Results for crystals of space group P312 that contain oxygen: volume per atom and minimum optical phonon frequency

Below are calculated values of volume per atom and minimum optical phonon frequency for 10 crystals of space group P312 that contain oxygen. All calculations used PBEsol in VASP.

```
crystal   volume per atom (Å³)  min. optical phonon at Γ (cm⁻¹)
SrMoSnO6                 14.40                               57
GaWBiO6                  12.69                              -36
SrBiSbO6                 15.28                              107
HfGeO4                   25.09                              -80
SrMnWO6                  13.22                               75
CaMoSnO6                 13.28                               45
SrMnSO6                  11.62                              134
MoSnPbO6                 14.31                              -54
BaBiAsO6                 15.44                               89
CdMoSiO6                 11.22                              -39
```

- The volume per atom ranges from 11.22 Å³ for CdMoSiO6 to 25.09 Å³ for HfGeO4.
- No clear relation between the volume per atom and the minimum optical phonon frequency is apparent in these data.
- SrMoSnO6 and MoSnPbO6 have nearly the same volume per atom (14.40 Å³ and 14.31 Å³) but clearly different minimum optical phonon frequencies (57 cm⁻¹ and -54 cm⁻¹).

Negative entries in the phonon frequency table represent imaginary frequencies. Where these occur, the structure is dynamically unstable as given.